**Crystals of space group Pm-3m: formation energy, effective electron mass and transverse speed of sound**

Here we report the formation energy, effective electron mass and transverse speed of sound for 11 crystals of space group Pm-3m, all calculated with PBEsol using SIESTA 5.4.2.

| crystal | formation energy (eV/atom) | electron mass (mₑ) | transverse speed of sound (km/s) |
|---|---|---|---|
| KAg3Br4 | -0.7702 | 0.21 | 1.31 |
| Rb4I3F | -1.9136 | 0.36 | 1.34 |
| K3AgBr4 | -1.5583 | 0.29 | 1.57 |
| Cs3NaCl4 | -2.0768 | 0.48 | 1.58 |
| Rb4IF3 | -2.2996 | 0.46 | 1.80 |
| CsNa3Cl4 | -1.8635 | 0.44 | 2.03 |
| Ba4TeSe3 | -2.0952 | 0.34 | 2.05 |
| CsK3F4 | -2.9250 | 0.51 | 2.27 |
| Ca3PbF8 | -3.7096 | 1.07 | 2.73 |
| Sr4SeS3 | -2.3220 | 0.38 | 2.90 |
| Na3LiH4 | -0.3041 | 0.63 | 4.30 |

The table's highest transverse speed of sound belongs to Na3LiH4 (4.30 km/s), its lowest to KAg3Br4 (1.31 km/s). In most cases, a crystal whose transverse speed of sound is higher also has a larger effective electron mass. Compare Ba4TeSe3 with Cs3NaCl4: Ba4TeSe3 has a higher transverse speed of sound (2.05 km/s against 1.58 km/s), and still its effective electron mass is smaller (0.34 mₑ against 0.48 mₑ).